The values in the table were obtained from PBEsol calculations in the unnamed plane-wave code and cover the maximum zone-centre phonon frequency without LO shift, mean nearest-neighbour distance and minimum direct gap of 10 crystals of space group R3m.

| crystal | max. phonon at Γ, no LO shift (cm⁻¹) | mean nearest-neighbour distance (Å) | minimum direct gap (eV) |
|---|---|---|---|
| BaSrTi2O6 | 795.56 | 2.057 | 2.1 |
| KNbO3 | 568.33 | 2.070 | 3.0 |
| AlBP2 | 706.32 | 2.076 | 1.5 |
| Sc2AlIn2N5 | 655.59 | 2.207 | 2.2 |
| InSbAsN | 517.51 | 2.365 | 0.2 |
| Al4GaP5 | 470.18 | 2.365 | 2.1 |
| Al3In2As3P2 | 424.41 | 2.458 | 0.8 |
| Al5Ga2Sb2As5 | 369.46 | 2.486 | 0.4 |
| MgInAsSe | 279.65 | 2.602 | 0.5 |
| Al2BiSb | 312.05 | 2.689 | 0.4 |

The largest mean nearest-neighbour distance in the table was found for Al2BiSb (2.689 Å), the smallest mean nearest-neighbour distance for BaSrTi2O6 (2.057 Å). A larger mean nearest-neighbour distance tended to go with a lower maximum zone-centre phonon frequency without LO shift in this set. Comparing AlBP2 with KNbO3 went against the tendency: the mean nearest-neighbour distance of AlBP2 was larger (2.076 Å against 2.070 Å), yet its maximum zone-centre phonon frequency without LO shift was higher (706.32 cm⁻¹ against 568.33 cm⁻¹). BaSrTi2O6 and KNbO3 had nearly the same mean nearest-neighbour distance (2.057 Å and 2.070 Å) but a clearly different maximum zone-centre phonon frequency without LO shift: 795.56 cm⁻¹ against 568.33 cm⁻¹.